In this section we look at 11 crystals that contain nickel, whose density and density of states near the Fermi level were calculated with PBE in CP2K and are given in the table below. Unlike the other columns, the mean atomic mass is not calculated but simply read off from the formula.

| crystal | density (g/cm³) | DOS within 0.2 eV of the Fermi level (states/eV per atom) | mean atomic mass (u) |
|---|---|---|---|
| NiSe (NiAs type) | 7.296 | 0.683 | 69 |
| Ni3Ag2P (R-3m) | 8.788 | 0.707 | 70 |
| NiTe (NiAs type) | 8.100 | 0.677 | 93 |
| NiIrGe (P4/nmm) | 13.170 | 0.956 | 108 |
| NiPdPt2Si4 (Pm) | 9.504 | 0.303 | 83 |
| LuAlNiRe (F-43m) | 11.627 | 0.827 | 112 |
| Ti2Ni3PdSi2 (Pmm2) | 6.993 | 0.559 | 54 |
| Ni3Pd2PtSi2 (Pm) | 10.230 | 0.505 | 80 |
| Ni3Cu3Si2 (R-3m) | 7.613 | 0.419 | 53 |
| CaNiGeH (P4/nmm) | 4.597 | 0.369 | 43 |
| Ti3AlNi4 (Im-3m) | 6.328 | 1.196 | 51 |

Of the crystals in the table, NiIrGe has the highest density, 13.170 g/cm³, and CaNiGeH the lowest, 4.597 g/cm³. On the whole, crystals with a higher mean atomic mass also tend to have a higher density, although the trend is not without exceptions. The tendency does not hold for NiTe and Ni3Pd2PtSi2. With a higher mean atomic mass (93 u against 80 u), NiTe still has a lower density (8.100 g/cm³ against 10.230 g/cm³). Although the atoms of NiTe are heavier, it is the less dense of the two, because they take up more room: 19.1 Å³ per atom against 13.0 Å³ for Ni3Pd2PtSi2. Since density is the mean atomic mass divided by the volume per atom, this larger volume accounts for the result.